**Substitution energy, maximum atomic spin moment, distance to the site's neighbours and change in volume per atom of point defects in crystals that contain aluminium**

The table below lists the substitution energy, maximum atomic spin moment, distance to the site's neighbours and change in volume per atom of 8 point defects in crystals that contain aluminium, calculated with PBEsol in VASP.

| crystal | crystal structure | defect | substitution energy (eV) | max. spin moment of an atom (μB) | mean distance to neighbours (Å) | change in volume (%) |
|---|---|---|---|---|---|---|
| Al4CoPtRu2 | P4/mmm | Fe-doped, cell of 32 atoms | 0.6 | 0.14 | 2.504 | −0.8 |
| Al2Cu | P-3m1 | Mn-doped, cell of 27 atoms | 0.4 | 2.43 | 2.691 | −0.4 |
| AlH6ClO4 | C2/c | S-doped, cell of 48 atoms | 3.3 | 0.51 | 2.209 | −0.2 |
| TaAlNiAg | F-43m | Mn-doped, cell of 32 atoms | 0.1 | 0.95 | 2.675 | 0.0 |
| GaAl3N4 | Pm-3m | Ti-doped, cell of 32 atoms | −1.8 | 0.76 | 2.073 | 0.6 |
| Al2CoNi | P4/mmm | Ga-doped, cell of 32 atoms | 1.8 | 0.45 | 2.557 | 2.0 |
| AlCuO2 | P6_3/mmc | Cd-doped, cell of 32 atoms | 1.3 | 0.17 | 2.112 | 2.4 |
| GaAlN2 | Cm | Cd-doped, cell of 36 atoms | 5.8 | 0.13 | 2.172 | 2.5 |

Where the substitution energy is higher, the maximum atomic spin moment is usually smaller. Compare S-doped AlH6ClO4 and Fe-doped Al4CoPtRu2. The substitution energy of S-doped AlH6ClO4 (3.3 eV) is higher than that of Fe-doped Al4CoPtRu2 (0.6 eV), but the maximum atomic spin moment of S-doped AlH6ClO4 (0.51 μB) is larger than that of Fe-doped Al4CoPtRu2 (0.14 μB). Likewise, Mn-doped Al2Cu has a higher substitution energy than Ti-doped GaAl3N4 (0.4 eV and −1.8 eV), and yet the maximum atomic spin moment is larger for Mn-doped Al2Cu, with 2.43 μB as opposed to 0.76 μB for Ti-doped GaAl3N4.